**Change in volume per atom and distance to the site's neighbours of point defects in crystals that contain magnesium from calculation**

This table gives the change in volume per atom and distance to the site's neighbours of 9 point defects in crystals that contain magnesium. Every value was computed with PBE+D3(BJ) using SIESTA.

| crystal | crystal structure | defect | change in volume (%) | mean distance to neighbours (Å) |
|---|---|---|---|---|
| MgSnN2 | P3m1 | 25% O | 3.5 | 2.1887 |
| MgHg4S5 | I-4m2 | 20% P | -0.9 | 2.5360 |
| Mg3Zn5O8 | Imm2 | Cd-doped, cell of 32 atoms | 2.1 | 2.1824 |
| MgHg2Te2Se | P3m1 | 12.5% Ag | -1.4 | 2.6976 |
| MgZn5O6 | P31m | Cl-doped, cell of 36 atoms | 4.0 | 2.4242 |
| MgHgTeSe | R3m | 25% In | 2.0 | 2.8380 |
| Mg3ZnO4 | Pm-3m | Al-doped, cell of 32 atoms | 0.9 | 1.9620 |
| MgCl2 | CdI2 type | Na-doped, cell of 27 atoms | 0.5 | 2.6842 |
| MgZn3Te4 | P-43m | 16.7% Ga | 2.7 | 2.7896 |

- Values of distance to the site's neighbours range from 1.9620 Å for Al-doped Mg3ZnO4 up to 2.8380 Å for MgHgTeSe with 25% In.
- Sorted by distance to the site's neighbours, the crystals fall in no recognizable order of change in volume per atom.
- Of the entries, 3 contain tellurium. Their mean distance to the site's neighbours is 2.7751 Å, against 2.3296 Å for the remainder.